### Notes on density, lattice parameter a, maximum zone-centre phonon frequency without LO shift and minimum optical phonon frequency in crystals of space group P-6m2 that contain beryllium

Below are 6 crystals of space group P-6m2 that contain beryllium with their density, lattice parameter a, maximum zone-centre phonon frequency without LO shift and minimum optical phonon frequency. All values were calculated in MACE 0.3.16 at the MACE-MPA-0 level.

| crystal | density (g/cm³) | a (Å) | max. phonon at Γ, no LO shift (cm⁻¹) | min. optical phonon at Γ (cm⁻¹) |
|---|---|---|---|---|
| MgBe3 | 1.89 | 2.59 | 578.5 | 173.3 |
| ZnBeS2 | 3.23 | 3.81 | 431.8 | -370.6 |
| Be3InSb2P | 4.98 | 3.85 | 494.9 | -259.0 |
| TaVBe2B2 | 8.15 | 3.21 | 859.9 | 232.7 |
| TaVBe2Ga2 | 8.46 | 3.85 | 557.9 | 145.8 |
| TaVBe2C2 | 8.94 | 3.04 | 786.6 | 184.4 |

TaVBe2B2 has the highest minimum optical phonon frequency, at 232.7 cm⁻¹. ZnBeS2 has the lowest, at -370.6 cm⁻¹. Every crystal holds the same place whether the list is ordered by maximum zone-centre phonon frequency without LO shift or by minimum optical phonon frequency. Split by whether they contain vanadium: 3 crystals do, with a mean minimum optical phonon frequency of 187.6 cm⁻¹, and the rest average -152.1 cm⁻¹.

The table gives imaginary frequencies as negative numbers. A structure with such a mode is not stable in this form.